# Volumes per atom for a set of crystals of three elements

In VASP, we ran PBE calculations on 13 crystals of three elements. The table holds the resulting volumes per atom. The mean atomic mass follows from the formula of each crystal, so it is not a calculated result.

| crystal | structure | mean atomic mass (u) | volume per atom (Å³) |
|---|---|---|---|
| In3Sb2As | I4/mmm | 110.5 | 31.5 |
| Hf3Si2F | I4/mmm | 101.8 | 20.5 |
| Ba2NF | P4/mmm | 76.9 | 23.6 |
| Zn4Se3S | I-42m | 66.3 | 22.7 |
| TaCrS3 | cubic perovskite | 65.8 | 21.9 |
| MgGa3As3 | Pmmm | 65.5 | 23.9 |
| Zn3Se2S | P1 | 64.4 | 22.5 |
| KLaC | Cmmm | 63.3 | 31.1 |
| NbTeS4 | I422 | 58.1 | 18.8 |
| Ga2SnO2 | P6_3/mmc | 58.0 | 15.6 |
| WB4C | F-43m | 39.8 | 7.7 |
| FeAl2O4 | spinel | 24.8 | 10.0 |
| Mg2NCl | R-3m | 24.5 | 14.3 |

As a tendency, a crystal with a higher mean atomic mass also has a larger volume per atom. Hf3Si2F and KLaC go against this tendency. The mean atomic mass is 101.8 u for Hf3Si2F and 63.3 u for KLaC, so it is higher for Hf3Si2F, but the volume per atom of Hf3Si2F is smaller: 20.5 Å³ compared with 31.1 Å³. The volume per atom ranges from 7.7 Å³ for WB4C to 31.5 Å³ for In3Sb2As.